The electron affinity, band gap and ionisation energy in this table came from PBE calculations run in SIESTA 5.4.2, one for each of the 6 films that contain phosphorus. We did not relax the structures in these runs. That had been done beforehand with LDA.

```
crystal            crystal structure    film  electron affinity (eV)  band gap (eV)  ionisation energy (eV)
AlGa4As3P2(11-20)                R3m   5.9 Å                   4.845           0.27                    5.12
AlIn4As2P3(11-20)                R3m   6.2 Å                   4.522           0.53                    5.05
Ga2AsP(11-20)                    R3m   9.7 Å                   4.131           0.83                    4.96
InP(10-10)                  wurtzite  10.7 Å                   3.745           1.29                    5.04
In5SbAs2P2(100)                I-4m2   8.6 Å                   3.681           0.91                    4.59
BaCuP(11-20)                P6_3/mmc   8.2 Å                   2.124           0.32                    2.44
```

The largest electron affinity in the table belonged to AlGa4As3P2(11-20) (4.845 eV), and the smallest electron affinity belonged to BaCuP(11-20) (2.124 eV). As a tendency rather than a strict rule, the crystals with the higher ionisation energies also had the larger electron affinities. Take InP(10-10) and Ga2AsP(11-20). InP(10-10) had a higher ionisation energy (5.04 eV vs. 4.96 eV) but a smaller electron affinity (3.745 eV vs. 4.131 eV), which went against the trend. AlGa4As3P2(11-20) and InP(10-10) had nearly the same ionisation energy, 5.12 eV and 5.04 eV, but clearly different electron affinities, 4.845 eV and 3.745 eV.